Calculated mean nearest-neighbour distance and refractive index at 589 nm of crystals that contain silicon

For 11 crystals that contain silicon, the table gives the mean nearest-neighbour distance and refractive index at 589 nm. These are calculated values, obtained with PBEsol in VASP 6.6.1. The mean atomic mass is not a calculated result. It follows directly from the chemical formula.

```
crystal	mean nearest-neighbour distance (Å)	mean atomic mass (u)	refractive index at 589 nm
CuAgHgSiSe4 (I-4)	2.40	89.50	3.01
Zn2SiO4 (I-42d)	1.74	31.83	1.92
ZnBeSi2As4 (I-42m)	2.29	53.78	3.97
SiN2 (Pa-3)	1.61	18.70	2.42
Mg2Si (antifluorite)	2.74	25.56	6.91
CdCu2SiTe4 (I-4)	2.58	97.25	3.85
ZnSiO3 (R3c)	1.82	28.29	2.03
Si2PN3 (P2_1)	1.65	21.53	3.25
Nb5Si3 (P6_3/mcm)	2.59	68.60	3.70
CdSiP2 (P-4m2)	2.34	50.61	3.84
FeSi (P2_13)	2.26	41.97	3.70
```

There is a general tendency for a higher refractive index at 589 nm to go with a larger mean nearest-neighbour distance. Do not expect it to hold for every pair. Compare ZnBeSi2As4 with Nb5Si3. The refractive index at 589 nm is 3.97 for ZnBeSi2As4 and 3.70 for Nb5Si3, so ZnBeSi2As4 has the higher refractive index at 589 nm. Even so, its mean nearest-neighbour distance is smaller: 2.29 Å against 2.59 Å.

Likewise, FeSi has a higher refractive index at 589 nm than CuAgHgSiSe4 (3.70 and 3.01), while its mean nearest-neighbour distance of 2.26 Å is smaller than the 2.40 Å found for CuAgHgSiSe4. The refractive index at 589 nm spans a range from 1.92 for Zn2SiO4 up to 6.91 for Mg2Si, which mark the lowest and highest values in the set.